## The density and volume per atom of crystals that contain oxygen from calculation

The 12 crystals that contain oxygen in the table were treated with PET-OMat-S in UPET 0.3.1, and their density and volume per atom are given as calculated. The mean atomic mass is independent of the calculations, being determined by the formula. Not all of these crystals need be realizable, since calculations of this kind do not address synthesis, and some exist only on paper.

| crystal | structure | mean atomic mass (u) | density (g/cm³) | volume per atom (Å³) |
|---|---|---|---|---|
| CaSeO4 | I4_1/a | 31 | 3.91 | 13.0 |
| LiYO2 | P2_1/c | 32 | 4.03 | 13.2 |
| LuYSi2O7 | C2 | 39 | 5.02 | 13.0 |
| Zr2WSiO8 | R3m | 44 | 2.69 | 26.9 |
| TiTaO4 | Pmn2_1 | 49 | 7.06 | 11.5 |
| CrW3O12 | P4 | 50 | 5.99 | 13.8 |
| MnWO4 | P2/c | 50 | 6.87 | 12.2 |
| NiWO4 | P2/c | 51 | 7.57 | 11.2 |
| IrWO5 | Amm2 | 65 | 7.94 | 13.6 |
| LaTa2AgO7 | I-4m2 | 66 | 7.20 | 15.1 |
| SnPbO3 | Amm2 | 75 | 8.63 | 14.4 |
| BaPbO3 | R3m | 79 | 7.91 | 16.5 |

Crystals with a higher mean atomic mass tend to have a higher density as well. Compared with LiYO2, Zr2WSiO8 has a higher mean atomic mass (44 u against 32 u) but a lower density (2.69 g/cm³ against 4.03 g/cm³), contrary to the trend. Zr2WSiO8 is less dense than LiYO2 despite its heavier atoms, because those atoms take up more room, with a volume per atom of 26.9 Å³ against 13.2 Å³. Since density is mean atomic mass divided by volume per atom, this accounts for the difference. The density ranges from 2.69 g/cm³ for Zr2WSiO8 to 8.63 g/cm³ for SnPbO3.